For this exercise we calculated the outward shift of the neighbours, maximum shift of a host atom and defect formation energy of 18 point defects in crystals that contain carbon with PET-OMat-S, using UPET, and collected the results in the table.

```json
[
  {"crystal": "Si5PbC6", "crystal structure": "P3m1", "defect": "C vacancy (site 1 of 6), cell of 35 atoms", "mean outward shift of neighbours (Å)": 0.1, "max. shift of a host atom (Å)": 0.14, "defect formation energy (eV)": -2.677},
  {"crystal": "Si2GeC", "crystal structure": "P3m1", "defect": "C-on-Ge antisite (site 1 of 2), cell of 32 atoms", "mean outward shift of neighbours (Å)": -0.3, "max. shift of a host atom (Å)": 0.63, "defect formation energy (eV)": -1.035},
  {"crystal": "Mo2BC", "crystal structure": "R-3m", "defect": "B vacancy, cell of 27 atoms", "mean outward shift of neighbours (Å)": 0.1, "max. shift of a host atom (Å)": 0.10, "defect formation energy (eV)": -0.259},
  {"crystal": "HfTa2NbC4", "crystal structure": "C2/m", "defect": "Nb-on-Ta antisite, cell of 32 atoms", "mean outward shift of neighbours (Å)": 0.0, "max. shift of a host atom (Å)": 0.02, "defect formation energy (eV)": 0.267},
  {"crystal": "ZrTa2C3", "crystal structure": "P-3m1", "defect": "Ta-on-Zr antisite, cell of 24 atoms", "mean outward shift of neighbours (Å)": 0.0, "max. shift of a host atom (Å)": 0.05, "defect formation energy (eV)": 0.810},
  {"crystal": "Ti4CN3", "crystal structure": "R-3m", "defect": "C vacancy, cell of 31 atoms", "mean outward shift of neighbours (Å)": 0.1, "max. shift of a host atom (Å)": 0.08, "defect formation energy (eV)": 1.035},
  {"crystal": "NbAlWC", "crystal structure": "P6_3mc", "defect": "W vacancy, cell of 31 atoms", "mean outward shift of neighbours (Å)": 0.0, "max. shift of a host atom (Å)": 0.07, "defect formation energy (eV)": 1.658},
  {"crystal": "Ti3SiC2", "crystal structure": "P6_3/mmc", "defect": "Si vacancy, cell of 47 atoms", "mean outward shift of neighbours (Å)": 0.0, "max. shift of a host atom (Å)": 0.17, "defect formation energy (eV)": 1.874},
  {"crystal": "SiC", "crystal structure": "P6_3mc", "defect": "C-on-Si antisite (site 2 of 2), cell of 32 atoms", "mean outward shift of neighbours (Å)": -0.2, "max. shift of a host atom (Å)": 0.21, "defect formation energy (eV)": 3.171},
  {"crystal": "Hf4CN3", "crystal structure": "R-3m", "defect": "N vacancy (site 1 of 2), cell of 31 atoms", "mean outward shift of neighbours (Å)": 0.0, "max. shift of a host atom (Å)": 0.04, "defect formation energy (eV)": 3.423},
  {"crystal": "TaNbC2", "crystal structure": "P2/m", "defect": "Nb vacancy (site 2 of 2), cell of 23 atoms", "mean outward shift of neighbours (Å)": 0.0, "max. shift of a host atom (Å)": 0.06, "defect formation energy (eV)": 3.850},
  {"crystal": "Ta2Nb4C3", "crystal structure": "Cm", "defect": "Nb vacancy (site 1 of 4), cell of 26 atoms", "mean outward shift of neighbours (Å)": 0.1, "max. shift of a host atom (Å)": 0.07, "defect formation energy (eV)": 4.135},
  {"crystal": "TaVC2", "crystal structure": "P4/mmm", "defect": "Ta vacancy, cell of 31 atoms", "mean outward shift of neighbours (Å)": 0.0, "max. shift of a host atom (Å)": 0.08, "defect formation energy (eV)": 4.556},
  {"crystal": "Nb2CN", "crystal structure": "Pmm2", "defect": "Nb vacancy (next to 4 C and 2 N), cell of 31 atoms", "mean outward shift of neighbours (Å)": 0.2, "max. shift of a host atom (Å)": 0.17, "defect formation energy (eV)": 5.059},
  {"crystal": "Ti2Ta3C5", "crystal structure": "C2/m", "defect": "Ta vacancy (site 1 of 2), cell of 29 atoms", "mean outward shift of neighbours (Å)": 0.0, "max. shift of a host atom (Å)": 0.07, "defect formation energy (eV)": 5.343},
  {"crystal": "LiBC5", "crystal structure": "Amm2", "defect": "C vacancy (site 1 of 3), cell of 27 atoms", "mean outward shift of neighbours (Å)": 0.1, "max. shift of a host atom (Å)": 0.28, "defect formation energy (eV)": 6.452},
  {"crystal": "Hf4C3N", "crystal structure": "Pm-3m", "defect": "Hf vacancy (next to 4 C and 2 N), cell of 31 atoms", "mean outward shift of neighbours (Å)": 0.1, "max. shift of a host atom (Å)": 0.11, "defect formation energy (eV)": 6.462},
  {"crystal": "ZrHfC2", "crystal structure": "R-3m", "defect": "Hf vacancy, cell of 31 atoms", "mean outward shift of neighbours (Å)": 0.1, "max. shift of a host atom (Å)": 0.11, "defect formation energy (eV)": 9.353}
]
```

No crystal in the table exceeds the C-on-Ge antisite in Si2GeC in maximum shift of a host atom (0.63 Å), and none falls below the Nb-on-Ta antisite in HfTa2NbC4 (0.02 Å). The maximum shift of a host atom does not follow the outward shift of the neighbours in any recognisable way in this set. Among the crystals that contain silicon, 4 in number, the maximum shift of a host atom averages 0.29 Å. The other crystals average 0.09 Å. These are neutral defects. The energies assume that atoms are exchanged with the pure elements.